Listed below are 10 crystals of space group P4mm that contain nitrogen together with their lattice parameter a and formation energy. The values come from PET-OMAD-S calculations performed in UPET. The mean atomic mass requires no calculation beyond the chemical formula of each crystal.

| crystal | a (Å) | formation energy (eV/atom) | mean atomic mass (u) |
|---|---|---|---|
| Hf2HgN2 | 4.213 | -0.90 | 117.12 |
| Zr2HgN2 | 4.238 | -0.91 | 82.21 |
| Hf3SiCN3 | 3.164 | -1.19 | 77.20 |
| Y3GaIn2N6 | 3.383 | -0.86 | 54.18 |
| Ba2ScVN4 | 3.951 | -1.20 | 53.32 |
| ZrNbCN | 3.189 | -1.21 | 52.54 |
| Zr2CN | 3.258 | -1.50 | 52.12 |
| Y3In2BN6 | 3.444 | -0.62 | 49.27 |
| ScGa2InN4 | 3.155 | -0.52 | 44.41 |
| ScAl2GaN4 | 3.000 | -1.18 | 28.08 |

There is a general tendency for the mean atomic mass to increase along with the lattice parameter a, with some departures from it. Y3In2BN6 and Hf3SiCN3 run counter to this tendency. Y3In2BN6 has the larger lattice parameter a of the two, 3.444 Å against 3.164 Å, but a lower mean atomic mass, 49.27 u against 77.20 u. Whether all of these crystals can actually be made is not shown by such calculations, and some are known only on paper.